The table below lists the effective hole mass and band gap of 6 crystals of space group P-4m2, which I calculated with MS2 in GPAW 26.7.0.

| crystal | hole mass (mₑ) | band gap (eV) |
|---|---|---|
| LiInTe2 | 0.361 | 1.3 |
| SiGeSn2 | 0.066 | 0.4 |
| HfSnO4 | 1.509 | 2.2 |
| AlBAs2 | 0.265 | 1.1 |
| B2SbP | 0.265 | 0.9 |
| MgHgS2 | 0.426 | 1.5 |

Broadly, I see effective hole mass and band gap rising and falling together here, in the sense that a larger effective hole mass tends to come with a larger band gap.